For 10 films that contain calcium, the minimum direct gap and electron affinity were calculated with LDA using GPAW, and the results are collected below.

```
crystal	crystal structure	film	minimum direct gap (eV)	electron affinity (eV)
CaF2(110)	fluorite	20.7 Å	5.94	1.1
Sr2CaF6(11-20)	P-3m1	7.9 Å	5.79	1.1
CaHfO2F2(11-20)	R3m	3.7 Å	4.72	1.9
CaZrO3(11-20)	P3m1	3.5 Å	3.75	2.2
CaO(110)	rock salt	13.3 Å	2.37	1.6
SrCa2S3(001)	–	9 Å, Ca at the surface	2.36	2.9
BaCa2Sb2(11-20)	P-3m1	5.1 Å	1.36	2.6
CaBe2As2(11-20)	P-3m1	5.7 Å	1.10	3.7
CaZn2Sb2(11-20)	P-3m1	8.7 Å	0.74	3.5
CaMoS2Cl(100)	I-4m2	7.6 Å	0.24	5.1
```

As a rule, the minimum direct gap goes down as the electron affinity goes up, though not in every case. CaHfO2F2(11-20) does not fit this tendency. Its electron affinity is larger than that of CaO(110) (1.9 eV against 1.6 eV), yet its minimum direct gap is larger (4.72 eV against 2.37 eV). Averaged over the 3 crystals that contain fluorine, the electron affinity is 1.4 eV. For the rest it is 3.1 eV.